Formation energy and density of crystals that contain sulfur

For this exercise I calculated the formation energy and density of 11 crystals that contain sulfur with PBEsol, running VASP 6.6.1, and collected the results in the table below. I did not calculate the mean atomic mass. It comes directly from the chemical formula.

| crystal | structure | formation energy (eV/atom) | mean atomic mass (u) | density (g/cm³) |
|---|---|---|---|---|
| Sc2AlGaS6 | Cm | -1.35 | 37.9 | 3.27 |
| LiAlS2 | I-42d | -1.28 | 24.5 | 2.08 |
| TiCr3Cu2S8 | R-3m | -0.81 | 42.0 | 4.24 |
| NbInS4 | I-4 | -0.59 | 56.0 | 3.56 |
| Pb4SeS3 | Pmmm | -0.54 | 125.5 | 7.90 |
| CdPbS2 | R-3m | -0.54 | 95.9 | 7.06 |
| Zn3Pb2SeS4 | R3m | -0.53 | 81.8 | 5.47 |
| PbSnS2 | Pmmm | -0.50 | 97.5 | 6.56 |
| InAgSeS | Cc | -0.40 | 83.4 | 5.44 |
| BeHg2SeS2 | I-4m2 | -0.38 | 92.2 | 6.92 |
| Sn4PbTe3S2 | I4mm | -0.32 | 112.9 | 6.46 |

- Crystals with a higher mean atomic mass mostly have a higher formation energy as well.
- Not every pair fits. The formation energy of Pb4SeS3 is lower than that of BeHg2SeS2 (-0.54 eV/atom against -0.38 eV/atom), although the mean atomic mass of Pb4SeS3 is higher (125.5 u against 92.2 u).
- The highest formation energy in the table belongs to Sn4PbTe3S2 (-0.32 eV/atom), the lowest to Sc2AlGaS6 (-1.35 eV/atom).